## Data on crystals of space group Cmcm that contain oxygen: lattice parameter c, mean nearest-neighbour distance and effective hole mass

This table collects the calculated lattice parameter c, mean nearest-neighbour distance and effective hole mass of 6 crystals of space group Cmcm that contain oxygen. All values come from LDA calculations carried out in VASP.

```json
[
  {"crystal": "LaPO4", "c (Å)": 5.491, "mean nearest-neighbour distance (Å)": 1.748, "hole mass (mₑ)": 1.711},
  {"crystal": "BaBiClO2", "c (Å)": 5.645, "mean nearest-neighbour distance (Å)": 2.478, "hole mass (mₑ)": 2.507},
  {"crystal": "VAlO4", "c (Å)": 5.774, "mean nearest-neighbour distance (Å)": 1.729, "hole mass (mₑ)": 1.825},
  {"crystal": "Li4SiO4", "c (Å)": 5.811, "mean nearest-neighbour distance (Å)": 1.760, "hole mass (mₑ)": 2.642},
  {"crystal": "VGaO4", "c (Å)": 5.964, "mean nearest-neighbour distance (Å)": 1.741, "hole mass (mₑ)": 1.690},
  {"crystal": "La3NbO7", "c (Å)": 7.679, "mean nearest-neighbour distance (Å)": 2.135, "hole mass (mₑ)": 2.058}
]
```

There is a general tendency for a larger mean nearest-neighbour distance to be accompanied by a larger effective hole mass. LaPO4 is an exception: its mean nearest-neighbour distance is larger than that of VAlO4 (1.748 Å against 1.729 Å), yet its effective hole mass is smaller (1.711 mₑ against 1.825 mₑ). LaPO4 and Li4SiO4 have nearly the same mean nearest-neighbour distance (1.748 Å and 1.760 Å) but clearly different effective hole masses (1.711 mₑ and 2.642 mₑ).